For 15 crystals that contain magnesium I calculated the maximum atomic spin moments with HSE06, running the calculations in the unnamed code. The results are in the table that follows. The geometries were fixed in advance by a relaxation with PBE, and these calculations used them as they were. The column for mean atomic mass needs no calculation. It follows from the formula of each crystal.

```
crystal           mean atomic mass (u)  max. spin moment of an atom (μB)
MgMnSe2 (Fd-3m)                  59.30                             4.511
MgMnTe2 (P-4m2)                  83.61                             4.471
MgMnSe2 (R3m)                    59.30                             4.438
MgMnSe2 (P-4m2)                  59.30                             4.362
K2MgFeF6 (C2/m)                  27.23                             3.494
Mg2CoGeO4 (R3m)                  30.52                             2.629
MgCoO2 (Cm)                      28.81                             2.520
MgCoO2 (Pmn2_1)                  28.81                             2.518
MgNiPd2O4 (C2/m)                 44.98                             0.809
Mg3CuO4 (P2/m)                   25.06                             0.785
MgCuO2 (Pmn2_1)                  29.96                             0.774
MgCuO3 (R-3)                     27.17                             0.743
Mg3Cu2O5 (Immm)                  28.00                             0.656
MgCoO3 (R-3)                     26.25                             0.654
Mg2ZnCuO4 (Amm2)                 30.19                             0.646
```

The largest maximum atomic spin moment in the table belongs to MgMnSe2 (Fd-3m), at 4.511 μB, and the smallest to Mg2ZnCuO4, at 0.646 μB. A higher mean atomic mass usually goes with a larger maximum atomic spin moment here. The tendency does not hold for Mg2ZnCuO4 and K2MgFeF6. The mean atomic mass of Mg2ZnCuO4 is 30.19 u and that of K2MgFeF6 is 27.23 u, but the maximum atomic spin moment of Mg2ZnCuO4, 0.646 μB, is smaller than the 3.494 μB of K2MgFeF6. Another case I want to point out involves Mg3Cu2O5 and Mg3CuO4. I obtain a mean atomic mass of 28.00 u for Mg3Cu2O5 and 25.06 u for Mg3CuO4, so Mg3Cu2O5 has the higher mean atomic mass. The maximum atomic spin moment of Mg3Cu2O5, however, is smaller, with 0.656 μB for Mg3Cu2O5 against 0.785 μB for Mg3CuO4. The 10 crystals that contain oxygen have a mean maximum atomic spin moment of 1.273 μB, the others one of 4.255 μB.